### Computed Young's modulus and band gap for a set of crystals that contain lutetium

Here you find 6 crystals that contain lutetium with their Young's modulus and band gap, each calculated with r2SCAN+rVV10 in the unnamed code.

| crystal | Young's modulus (GPa) | band gap (eV) |
|---|---|---|
| LuMg3 (Cu3Au type) | 39 | 0.00 |
| Lu3ScAu4Sn4 (P-43m) | 130 | 0.15 |
| LuSc3Au4Sn4 (P-43m) | 134 | 0.22 |
| LaLuZr2O7 (Imma) | 239 | 3.56 |
| Lu2Zr2O7 (Fd-3m) | 249 | 2.74 |
| Lu2Hf2O7 (Fd-3m) | 265 | 3.11 |

The band gap is largest for LaLuZr2O7, at 3.56 eV, and smallest for LuMg3, at 0.00 eV. You can see a tendency for the band gap to be larger where the Young's modulus is higher. Lu2Zr2O7 does not fit this tendency: its Young's modulus is higher than that of LaLuZr2O7 (249 GPa against 239 GPa), yet its band gap is smaller, 2.74 eV against 3.56 eV. The 3 crystals that contain oxygen have a mean band gap of 3.14 eV. The others average 0.12 eV.